Below, 11 crystals that contain gallium are compared by their mean nearest-neighbour distance, density and formation energy, each calculated with PET-OMAD-S as implemented in UPET.

```json
[
  {"crystal": "YGaN2 (I-42d)", "mean nearest-neighbour distance (Å)": 2.045, "density (g/cm³)": 5.920, "formation energy (eV/atom)": -1.00},
  {"crystal": "Al4Ga4Sb6PN (I-42m)", "mean nearest-neighbour distance (Å)": 2.442, "density (g/cm³)": 4.865, "formation energy (eV/atom)": -0.06},
  {"crystal": "Al2Ga3Sb5 (Imm2)", "mean nearest-neighbour distance (Å)": 2.649, "density (g/cm³)": 5.034, "formation energy (eV/atom)": -0.12},
  {"crystal": "Ga4In3Sb4As3 (R3m)", "mean nearest-neighbour distance (Å)": 2.592, "density (g/cm³)": 5.568, "formation energy (eV/atom)": -0.14},
  {"crystal": "GaCuTeS (I2_12_12_1)", "mean nearest-neighbour distance (Å)": 2.370, "density (g/cm³)": 5.453, "formation energy (eV/atom)": -0.37},
  {"crystal": "GaAuPdSb (P3m1)", "mean nearest-neighbour distance (Å)": 2.663, "density (g/cm³)": 10.545, "formation energy (eV/atom)": -0.29},
  {"crystal": "YScGa4N6 (Cm)", "mean nearest-neighbour distance (Å)": 1.981, "density (g/cm³)": 5.422, "formation energy (eV/atom)": -0.94},
  {"crystal": "Ga2In2Sb3P (Cmm2)", "mean nearest-neighbour distance (Å)": 2.556, "density (g/cm³)": 5.466, "formation energy (eV/atom)": -0.10},
  {"crystal": "Ga2PN (Pmn2_1)", "mean nearest-neighbour distance (Å)": 2.057, "density (g/cm³)": 5.026, "formation energy (eV/atom)": -0.30},
  {"crystal": "YScAl2Ga4N8 (I-4m2)", "mean nearest-neighbour distance (Å)": 1.951, "density (g/cm³)": 4.904, "formation energy (eV/atom)": -0.98},
  {"crystal": "GaInSe2 (Pmn2_1)", "mean nearest-neighbour distance (Å)": 2.554, "density (g/cm³)": 5.932, "formation energy (eV/atom)": -0.46}
]
```

Among these crystals, Al4Ga4Sb6PN has the highest formation energy at -0.06 eV/atom, while YGaN2 has the lowest at -1.00 eV/atom. Looking down the table, the crystals with a higher formation energy mostly show a larger mean nearest-neighbour distance as well. Still, there are departures from the trend, such as Al4Ga4Sb6PN and GaAuPdSb. Here Al4Ga4Sb6PN has the higher formation energy, at -0.06 eV/atom against -0.29 eV/atom, while its mean nearest-neighbour distance is smaller, at 2.442 Å against 2.663 Å. The tendency fails for Ga2PN and GaInSe2 too. Here Ga2PN is the one with the higher formation energy, -0.30 eV/atom as opposed to -0.46 eV/atom, while its mean nearest-neighbour distance is smaller than that of GaInSe2 (2.057 Å and 2.554 Å). The mean formation energy is -0.97 eV/atom among the 3 crystals that contain yttrium and -0.23 eV/atom among the rest.